Table of c-axis product of resistivity and mean free path, Poisson's ratio, c-axis Drude plasma energy and phonon-limited resistivity at 300 K for crystals that contain hafnium

For 9 crystals that contain hafnium, the c-axis product of resistivity and mean free path, Poisson's ratio, c-axis Drude plasma energy and phonon-limited resistivity at 300 K were calculated with PBEsol using the unnamed code, and the results are collected below.

```
crystal            c-axis product of resistivity and mean free path (×10⁻¹⁶ Ω m²)  Poisson's ratio  c-axis Drude plasma energy (eV)  resistivity from phonons at 300 K (μΩ cm)
HfTa2C3 (I4/mmm)                                                             8.72            0.211                            7.022                                      17.90
ZrHfTiN3 (P3m1)                                                              8.73            0.243                            7.068                                      17.10
HfVB2 (P4/mmm)                                                               9.06            0.251                            5.986                                       9.15
HfRu2Si2 (I4/mmm)                                                           10.19            0.325                            6.030                                      20.94
HfNbGe2 (P4/mmm)                                                            11.03            0.326                            4.758                                      61.84
Hf2TaC3 (I4/mmm)                                                            12.04            0.191                            5.808                                      14.68
ZrHfTiN3 (I4mm)                                                             16.64            0.245                            4.386                                      24.21
HfNbSi (P3m1)                                                               18.64            0.360                            3.547                                      28.71
ZrHfAlN3 (I4mm)                                                             65.65            0.207                            1.987                                      17.77
```

Crystals with a higher phonon-limited resistivity at 300 K mostly have a higher Poisson's ratio as well. It does not hold for HfTa2C3 and HfVB2. Here the crystal with the higher phonon-limited resistivity at 300 K, HfTa2C3 (17.90 μΩ cm against 9.15 μΩ cm), is also the one whose Poisson's ratio is lower (0.211 against 0.251).